Each row of the table is one of 11 films with (11-20) faces, with its mean nearest-neighbour distance, surface energy and minimum direct gap as obtained from LDA calculations in VASP.

| crystal | crystal structure | film | mean nearest-neighbour distance (Å) | surface energy (J/m²) | minimum direct gap (eV) |
|---|---|---|---|---|---|
| AlGaPN(11-20) | P3m1 | 8.6 Å | 2.0157 | 0.543 | 1.2 |
| GaInSb2(11-20) | P3m1 | 6.6 Å | 2.6627 | 0.513 | 0.9 |
| CaZrO3(11-20) | P3m1 | 5.3 Å | 2.0421 | 1.421 | 3.7 |
| LiNbO3(11-20) | R3c | 10.1 Å | 1.8692 | 1.363 | 3.1 |
| Ga3SbP2(11-20) | P3m1 | 4.0 Å | 2.3257 | 0.607 | 1.7 |
| CsICl2(11-20) | R-3m | 15.0 Å | 2.7627 | 0.145 | 2.2 |
| MgZn3O4(11-20) | P3m1 | 8.0 Å | 1.9006 | 1.348 | 1.7 |
| Hg2TeSe(11-20) | P3m1 | 4.4 Å | 2.5884 | 0.198 | 1.5 |
| ZnTe(11-20) | wurtzite | 8.5 Å | 2.5544 | 0.384 | 2.1 |
| MgSnSeS(11-20) | R3m | 5.9 Å | 2.5409 | 0.536 | 1.9 |
| Al2In3AsP4(11-20) | R3m | 6.1 Å | 2.4134 | 0.850 | 0.6 |

In this table, a higher surface energy mostly goes along with a smaller mean nearest-neighbour distance. One exception is CaZrO3(11-20) compared with MgZn3O4(11-20): its surface energy is higher, 1.421 J/m² against 1.348 J/m², but its mean nearest-neighbour distance of 2.0421 Å is larger than the 1.9006 Å of MgZn3O4(11-20). Although AlGaPN(11-20) and MgSnSeS(11-20) are close in surface energy (0.543 J/m² and 0.536 J/m²), their mean nearest-neighbour distance is clearly not the same, at 2.0157 Å for AlGaPN(11-20) and 2.5409 Å for MgSnSeS(11-20).